Crystals that contain germanium with their computed maximum zone-centre phonon frequency without LO shift and density

We calculated the maximum zone-centre phonon frequency without LO shift and density for 20 crystals that contain germanium using PET-MAD-S 1.6 in UPET, and the results are gathered in the table. Keep in mind that the mean atomic mass is simply worked out from the formula and is not an output of the calculations.

```
crystal              max. phonon at Γ, no LO shift (cm⁻¹)  mean atomic mass (u)  density (g/cm³)
Ge3Sn2Te5 (C2/m)                                   124.46                 109.3            6.242
CdGe3Te2S2 (P4/mmm)                                202.99                  81.2            5.630
MgGeSeS (R3m)                                      266.22                  52.0            4.192
Ge7Pb (Amm2)                                       269.85                  89.5            5.860
Li2WGeSe6 (R3)                                     277.24                  74.4            5.582
ZrTaSiGe (Pmm2)                                    361.47                  93.2            8.860
Al4GeSb2Se (I-42m)                                 368.87                  62.9            3.943
Si2GeSn (P-4m2)                                    376.83                  61.9            4.224
SiGe3 (P3m1)                                       392.30                  61.5            4.612
ZrSi5Ge6 (P3m1)                                    402.57                  55.6            4.107
SiGe (P6_3mc)                                      412.29                  50.4            3.906
Si14GePb (P-42m)                                   495.51                  42.1            3.274
Ge7C (P-43m)                                       511.68                  65.1            5.491
GePb5C2 (R3m)                                      641.60                 141.6            9.092
Ge5C3 (Pm)                                         685.24                  49.9            5.807
MgGa2GeN4 (I-4)                                    711.45                  36.6            5.267
WSiGe4O8 (P2/m)                                    758.98                  45.0            5.678
Si3GeC2 (Cm)                                       794.47                  30.2            3.829
Ge3N4 (P6_3/m)                                     899.24                  39.1            5.279
Si2Ge5C3 (Cm)                                     1043.12                  45.5            5.345
```

By and large, the maximum zone-centre phonon frequency without LO shift and the mean atomic mass move in opposite directions here: where the maximum zone-centre phonon frequency without LO shift is higher, the mean atomic mass is usually lower. There are exceptions, GePb5C2 among them. Its maximum zone-centre phonon frequency without LO shift (641.60 cm⁻¹) is higher than that of MgGeSeS (266.22 cm⁻¹), while its mean atomic mass (141.6 u) is higher than that of MgGeSeS (52.0 u). For the 5 entries that contain carbon, the maximum zone-centre phonon frequency without LO shift averages 735.22 cm⁻¹. For all other entries the average is 421.35 cm⁻¹.